This table covers 12 crystals that contain titanium. For each crystal it gives Grüneisen parameter, heat capacity at 300 K and mean nearest-neighbour distance. The values come from PET-OMAD-S calculations run in UPET 0.3.1.

\begin{tabular}{lrrrr}
\hline
crystal & structure & Grüneisen parameter at 300 K & isobaric heat capacity at 300 K (J/(K·mol of atoms)) & mean nearest-neighbour distance (Å) \\
\hline
Ti4BeRu3 & Im-3m & 1.725 & 22.7 & 2.6203 \\
TiPd3 & Cu3Au type & 2.585 & 24.4 & 2.7344 \\
Ti2BeRu & P4/mmm & 1.576 & 22.1 & 2.5986 \\
TiAlAgIr & F-43m & 2.302 & 23.7 & 2.6860 \\
Ti3Ru4Si & Im-3m & 1.841 & 22.7 & 2.6019 \\
Ti3NbC4 & Pm-3m & 1.961 & 17.8 & 2.1679 \\
TiNbN2 & P-6m2 & 2.062 & 18.7 & 2.1411 \\
ScTi & Pmma & 0.645 & 23.6 & 2.8862 \\
TiMo & CsCl type & 1.771 & 23.8 & 2.7074 \\
TiS & NiAs type & 1.859 & 22.0 & 2.4475 \\
Hf2TiC3 & Immm & 1.648 & 18.9 & 2.2329 \\
Mg2TiSnO6 & R3 & 1.220 & 19.0 & 1.9729 \\
\hline
\end{tabular}

The heat capacity at 300 K ranges from 17.8 J/(K·mol of atoms) for Ti3NbC4 to 24.4 J/(K·mol of atoms) for TiPd3. Sorting by heat capacity at 300 K gives a rough picture of the mean nearest-neighbour distance. Crystals with a higher heat capacity at 300 K mostly also have a larger mean nearest-neighbour distance. Compare TiMo with ScTi. The heat capacity at 300 K is 23.8 J/(K·mol of atoms) for TiMo and 23.6 J/(K·mol of atoms) for ScTi, so it is higher for TiMo. The mean nearest-neighbour distance is 2.7074 Å for TiMo and 2.8862 Å for ScTi, which is smaller for TiMo.